Below are the density of states near the Fermi level and Fermi velocity of 13 crystals with the hcp structure, each obtained from a PBE calculation in PySCF. Before these calculations, each structure was relaxed with PBEsol.

| crystal | DOS within 0.2 eV of the Fermi level (states/eV per atom) | mean Fermi velocity (×10⁵ m/s) |
|---|---|---|
| Tm | 2.876 | 1.40 |
| Y | 1.892 | 2.87 |
| Pt | 1.849 | 3.81 |
| La | 1.661 | 4.13 |
| Nb | 1.338 | 4.96 |
| Fe | 1.184 | 3.79 |
| Zr | 1.016 | 3.02 |
| Hf | 0.715 | 4.47 |
| Bi | 0.647 | 11.53 |
| Os | 0.578 | 7.96 |
| Au | 0.289 | 13.36 |
| Cd | 0.218 | 14.34 |
| Zn | 0.184 | 15.03 |

A higher Fermi velocity mostly goes with a lower density of states near the Fermi level in this table. La runs against this: its Fermi velocity is higher than that of Zr (4.13 ×10⁵ m/s against 3.02 ×10⁵ m/s), yet its density of states near the Fermi level is higher (1.661 states/eV per atom against 1.016 states/eV per atom). Range of the density of states near the Fermi level: from 0.184 states/eV per atom for Zn to 2.876 states/eV per atom for Tm.